### Crystals of space group P4/mbm: elastic constant C13, elastic constant C33 and shear modulus

This file holds elastic constant C13, elastic constant C33 and shear modulus for 10 crystals of space group P4/mbm. The values come from PET-OMAD-S calculations run in UPET 0.3.1.

```
crystal,C13 (GPa),C33 (GPa),shear modulus (GPa)
Nb3C2,162,429,130.43
Ta3B2,154,418,164.37
Ta3Ga2,128,272,102.41
YB2C2,49,228,132.82
ScB2C2,28,226,117.90
LaB2C2,66,197,106.54
Li2Ge5,26,120,29.01
LiLa2Rh2,56,119,18.36
Li2Ga5,29,81,19.65
Li2Cd5,24,79,12.01
```

The shear modulus is highest for Ta3B2 and lowest for Li2Cd5. The values are 164.37 GPa and 12.01 GPa. The table shows a trend. Where the shear modulus is higher, the elastic constant C33 is mostly higher. One exception is ScB2C2. It has a higher shear modulus than Ta3Ga2 (117.90 GPa against 102.41 GPa), but its elastic constant C33 is lower (226 GPa against 272 GPa). Mean shear modulus: 19.76 GPa for the 4 crystals that contain lithium, 125.75 GPa for the others.